For 12 crystals of space group I4/mmm, we calculate the band gaps with PBEsol+D3, running the calculations in GPAW, and collect the results in the table below. A prior relaxation with r2SCAN fixes the crystal structures used here. One column, the mean atomic mass, stands apart: the formula determines it, not the calculations.

```
crystal    band gap (eV)  mean atomic mass (u)
Cs2NaBiI6          2.053                 125.9
KAgO               1.512                  54.3
Na2HgS2            1.507                  62.1
RbAgO              1.442                  69.8
CsAgO              1.411                  85.6
NaAgO              1.247                  49.0
CaC2               1.227                  21.4
Na2HgSe2           0.992                  80.9
CsAuCl3            0.705                  87.2
CsAuBr3            0.602                 113.9
Bi2SeO2            0.373                 105.8
Sr2CuO4            0.000                  43.3
```

Cs2NaBiI6 has the largest band gap in the table, 2.053 eV, while Sr2CuO4 has the smallest, 0.000 eV. The band gaps scatter without a clear trend when we order the crystals by mean atomic mass. The mean band gap reaches 1.450 eV in the 4 crystals that contain sodium and 0.909 eV in the remaining crystals.